# Calculated formation energy, mean nearest-neighbour distance and density of states at the Fermi level of crystals that contain palladium

We calculated the formation energy, mean nearest-neighbour distance and density of states at the Fermi level of 6 crystals that contain palladium with PBE in the unnamed code, and the table summarizes the results. Unlike the other columns, the mean atomic mass follows from the chemical formula and needs no calculation.

```
crystal     structure  formation energy (eV/atom)  mean nearest-neighbour distance (Å)  mean atomic mass (u)  DOS at the Fermi level (states/eV per atom)
Pd2SnBi         P-6m2                      -0.385                                 2.81                135.13                                          0.4
Mn3Pd3AsP2      P-62m                      -0.319                                 2.49                 68.99                                          0.5
Cu6PdPt         Fm-3m                      -0.122                                 2.63                 85.35                                          0.4
Ni2PdSn       Heusler                      -0.213                                 2.64                 85.63                                          0.6
ZnCoPdPt         Pmm2                      -0.235                                 2.65                106.45                                          0.9
Co3Ni2Pd5        Cmmm                       0.057                                 2.64                 82.63                                          1.4
```

Pd2SnBi has the largest mean nearest-neighbour distance in the table (2.81 Å), and Mn3Pd3AsP2 the smallest (2.49 Å). The mean atomic mass and the mean nearest-neighbour distance tend to go together in this table: a higher mean atomic mass usually comes with a larger mean nearest-neighbour distance. Cu6PdPt and Co3Ni2Pd5 go against this trend. Cu6PdPt has the higher mean atomic mass of the two (85.35 u against 82.63 u), yet its mean nearest-neighbour distance (2.63 Å) is smaller than that of Co3Ni2Pd5 (2.64 Å).